The table below lists the band gaps of 8 crystals that contain cadmium, calculated with PBE in GPAW. The structures used here come from an earlier relaxation with PBEsol, a different method. The mean atomic mass is not a calculated result. It follows directly from the formula. Measured band gaps are usually larger than those calculated with PBE. Keep in mind that such calculations cannot show whether every one of these crystals can be made, and some are known only on paper.

```
crystal      structure  mean atomic mass (u)  band gap (eV)
Cd5HgTe4Se2       P3m1                119.25            0.0
Cd5TeSe2S2        Imm2                 91.17            0.4
Cd6SeS5             Cm                 76.14            1.0
CdSn3O4          Pm-3m                 66.57            0.0
ZnCdWO4         Pmc2_1                 60.80            0.0
MgZn2CdS4           Pm                 49.46            2.0
CdSi2PbO7           C2                 44.34            1.4
CaCdC2O6           R-3                 27.25            3.6
```

As a rule, the higher the mean atomic mass, the smaller the band gap, though not without exceptions. CdSn3O4 and Cd5TeSe2S2 break the rule: Cd5TeSe2S2 has a higher mean atomic mass (91.17 u against 66.57 u) and still a larger band gap (0.4 eV against 0.0 eV). Take one more pair, Cd6SeS5 and ZnCdWO4. The mean atomic mass is 76.14 u for Cd6SeS5 and 60.80 u for ZnCdWO4, so Cd6SeS5 has the higher mean atomic mass. Still, the band gap of Cd6SeS5 (1.0 eV) is larger than that of ZnCdWO4 (0.0 eV).